**Net spin moments per atom of crystals that contain silver**

This page collects calculated net spin moments per atom for 8 crystals that contain silver. The calculations used r2SCAN in the unnamed plane-wave code. We did not relax the structures again here. They had already been relaxed with PBEsol. Note on the mass column: these values come from the formulas, not from the calculations.

```json
[
  {"crystal": "Mn2FeAgO6", "structure": "R3", "mean atomic mass (u)": 37.0, "net moment per atom (μB)": 0.10},
  {"crystal": "MnAg6O4", "structure": "P6_3mc", "mean atomic mass (u)": 69.7, "net moment per atom (μB)": 0.19},
  {"crystal": "Nb2Co2CuAg", "structure": "Pmna", "mean atomic mass (u)": 79.2, "net moment per atom (μB)": 0.70},
  {"crystal": "CoCuAgRh", "structure": "P1", "mean atomic mass (u)": 83.3, "net moment per atom (μB)": 0.70},
  {"crystal": "Fe3Ag3Sb2", "structure": "P4mm", "mean atomic mass (u)": 91.8, "net moment per atom (μB)": 0.98},
  {"crystal": "Co3Ag3Sn2", "structure": "P4mm", "mean atomic mass (u)": 92.2, "net moment per atom (μB)": 0.60},
  {"crystal": "HoAgSe2", "structure": "I4_1/amd", "mean atomic mass (u)": 107.7, "net moment per atom (μB)": 0.98},
  {"crystal": "Co3CuAg2Ir6", "structure": "Pm", "mean atomic mass (u)": 134.1, "net moment per atom (μB)": 0.71}
]
```

The net spin moment per atom of CoCuAgRh (0.70 μB) is close to that of Co3CuAg2Ir6 (0.71 μB). The mean atomic mass, however, is 83.3 u for CoCuAgRh and 134.1 u for Co3CuAg2Ir6. The mean atomic mass tends to follow the net spin moment per atom. Higher values of one mostly come with higher values of the other. Nb2Co2CuAg and Co3Ag3Sn2 go against this tendency. Nb2Co2CuAg has the larger net spin moment per atom (0.70 μB against 0.60 μB), but its mean atomic mass is lower (79.2 u against 92.2 u).